# Bulk modulus and volume per atom calculated for crystals that contain magnesium

This memo collects calculated bulk modulus and volume per atom for 13 crystals that contain magnesium. The calculations were run with rigid-ion Morse in LAMMPS 22 Jul 2025.

```
crystal    structure  bulk modulus (GPa)  volume per atom (Å³)
MgZn3O4       P4/mmm                 184                   9.2
Mg4Zn3O7        C2/m                 177                   9.3
Mg4ZnO5       I4/mmm                 172                   9.4
Mg2TiSiO6        R-3                 181                   9.9
Mg4SiSnO8       P2/m                 157                  10.3
Mg2ZrSiO6         R3                 158                  10.5
MgGe2O5         Cmcm                 182                  10.8
Mg2ZrTiO6         R3                 155                  11.2
MgZn4O5        I-4m2                 145                  11.7
MgCo2O3         Imm2                 119                  12.0
MgO           P6_3mc                 122                  12.1
Mg2GeO4        I-42d                 104                  12.4
MgZrTiO5      Cmc2_1                 161                  12.7
```

At the upper end of the bulk modulus values is MgZn3O4, with 184 GPa. At the lower end is Mg2GeO4, with 104 GPa. In most cases, a larger volume per atom goes together with a lower bulk modulus. One exception: MgZrTiO5 has a larger volume per atom than MgZn4O5 (12.7 Å³ against 11.7 Å³), while the bulk modulus of MgZrTiO5 is higher (161 GPa against 145 GPa).